### Crystals of space group Immm that contain cobalt: volume per atom, formation energy and maximum atomic spin moment

Calculations with PBE in VASP 6.6.1 provided the volume per atom, formation energy and maximum atomic spin moment of the 14 crystals of space group Immm that contain cobalt in the table. The mean atomic mass is not a calculated result but follows directly from the chemical formula.

```
crystal,volume per atom (Å³),formation energy (eV/atom),max. spin moment of an atom (μB),mean atomic mass (u)
Sc6InCo2,20.4,-0.329,0.00,55.8
Y5Co4Si6,17.6,-0.728,0.00,56.6
Sc3CoB4,13.1,-0.334,0.00,29.6
Y6InCo2,25.4,-0.280,0.00,85.1
CaCoGe2,18.3,-0.419,0.00,61.1
Sc3Co4Ge4,15.0,-0.617,0.00,60.1
YGa6Co6,13.7,-0.326,0.73,66.2
Co2Ir,12.0,0.035,1.24,103.4
YCo10Mo2,12.7,-0.034,1.63,66.9
Co3Cu2,11.3,0.102,1.64,60.8
LaCrCo4,14.8,0.109,1.99,71.1
Mg4CoO5,9.6,-2.298,2.56,23.6
Fe2CoPt,12.8,-0.048,2.80,91.4
Mn3Co4Ge4,13.5,-0.092,3.58,62.8
```

Crystals with a larger maximum atomic spin moment tend to have a smaller volume per atom, although not without exception. Although the maximum atomic spin moment of Mn3Co4Ge4 (3.58 μB) is larger than that of Co2Ir (1.24 μB), the volume per atom of Mn3Co4Ge4 (13.5 Å³) is larger than that of Co2Ir (12.0 Å³). The volume per atom ranges from 9.6 Å³ for Mg4CoO5 to 25.4 Å³ for Y6InCo2.